Each of the 9 crystals of space group P3m1 in the table was calculated with GLLB-SC in GPAW, and the rows give the resulting effective hole mass, band gap and effective electron mass. Before these calculations, the crystal structures had been relaxed with rev-vdW-DF2.

| crystal | hole mass (mₑ) | band gap (eV) | electron mass (mₑ) |
|---|---|---|---|
| Mo2SeS3 | 0.865 | 1.17 | 0.63 |
| ZrHfSn2Se4S4 | 0.658 | 1.25 | 0.49 |
| ZnPbSe2 | 0.592 | 1.27 | 0.43 |
| ZnPbTe2 | 0.741 | 0.59 | 0.33 |
| PbBi2Sb2Te7 | 0.086 | 0.52 | 0.14 |
| GeBi2Sb2Te7 | 0.075 | 0.56 | 0.14 |
| SnBi2Sb2Te7 | 0.069 | 0.44 | 0.13 |
| Ge2SbAsTe5 | 0.047 | 0.32 | 0.09 |
| GaB3P2N2 | 0.120 | 0.32 | 0.05 |

- In most pairs of crystals, the one with the larger effective electron mass also has the larger band gap.
- The effective electron mass of Mo2SeS3 is larger than that of ZnPbSe2, 0.63 mₑ compared with 0.43 mₑ, and still its band gap is smaller: 1.17 eV for Mo2SeS3, 1.27 eV for ZnPbSe2.
- A mean band gap of 1.23 eV is found for the 3 crystals that contain selenium, compared with 0.46 eV for all others.
- The series GeBi2Sb2Te7 0.56 eV, SnBi2Sb2Te7 0.44 eV, PbBi2Sb2Te7 0.52 eV shows no steady trend in band gap as the changing element descends its group.

It should be kept in mind that some of these crystals exist only on paper, and calculations like these do not show whether they can be made.